**Band gap, in-plane Young's modulus and mean nearest-neighbour distance of sheets that contain aluminium**

The band gap, in-plane Young's modulus and mean nearest-neighbour distance given here for 10 sheets that contain aluminium were obtained by calculation, using r2SCAN as implemented in VASP.

```
crystal	band gap (eV)	in-plane Young's modulus (N/m)	mean nearest-neighbour distance (Å)
Al2TeS	1.502	72.56	2.494
AlBSb2	0.909	60.38	2.262
AlInSeS	2.351	68.33	2.489
AlB2N3	4.361	196.37	1.514
AlN	3.470	122.66	1.792
AlGa2In3Se3S3	2.373	66.60	2.484
AlGa3TeSeS2	1.452	76.98	2.416
AlBN2	3.896	158.39	1.532
Al3GaTeSeS2	1.572	78.27	2.414
Al2Ga2TeSeS2	1.716	74.59	2.408
```

As a general tendency, the in-plane Young's modulus is lower where the mean nearest-neighbour distance is larger. Compare Al2TeS with AlBSb2. Although Al2TeS has the larger mean nearest-neighbour distance (2.494 Å, against 2.262 Å for AlBSb2), its in-plane Young's modulus of 72.56 N/m is higher than the 60.38 N/m of AlBSb2.